# Maximum gap near the Fermi level and outward shift of the neighbours computed for a set of point defects in crystals that contain tellurium

The maximum gap near the Fermi level and outward shift of the neighbours of 14 point defects in crystals that contain tellurium were computed at the rev-vdW-DF2 level with Quantum ESPRESSO. The table below collects the results.

```
crystal      crystal structure                                                                       defect  max. gap near the Fermi level (eV)  mean outward shift of neighbours (Å)
ScGeBi3Te7                P3m1                                   Te vacancy (site 4 of 7), cell of 35 atoms                                0.43                                -0.250
GeBi3SbTe7                P3m1                                   Te vacancy (site 3 of 7), cell of 35 atoms                                0.38                                -0.236
MoTe2                 P6_3/mmc  Mo-on-Te antisite, −2% biaxial strain in the (0001) plane, cell of 24 atoms                                0.25                                -0.154
GeBi4Te7                 P-3m1                            Ge-on-Bi antisite (site 2 of 2), cell of 36 atoms                                0.35                                -0.114
MoTeSe                   P-6m2                                                 Te vacancy, cell of 23 atoms                                0.21                                -0.107
Mo2TeSe2S                 P3m1                                                 Te vacancy, cell of 23 atoms                                0.40                                -0.082
Ge2SbAsTe5                P3m1                         Te vacancy (next to 3 Ge and 3 Sb), cell of 35 atoms                                0.29                                -0.069
WMoTeSe3                  P3m1                            Se-on-Te antisite (next to 3 W), cell of 36 atoms                                0.41                                -0.048
GeBi2Sb2Te7              P-3m1                                          Sb-on-Bi antisite, cell of 36 atoms                                0.22                                -0.047
Mo2TeSe3                  P3m1                                          Se-on-Te antisite, cell of 24 atoms                                0.70                                -0.034
Ge2As2Te5                P-3m1                                                 As vacancy, cell of 35 atoms                                0.35                                -0.018
GeBiSbTe4                  R3m                                          Te-on-Bi antisite, cell of 28 atoms                                0.21                                -0.003
SnPb4Te2S3                 R3m                                   Pb vacancy (site 1 of 4), cell of 29 atoms                                0.44                                 0.041
BiSb3Te3Se3                R3m                                   Sb vacancy (site 3 of 3), cell of 29 atoms                                0.30                                 0.122
```

In these results, outward shift of the neighbours and maximum gap near the Fermi level did not appear to be related in any clear way.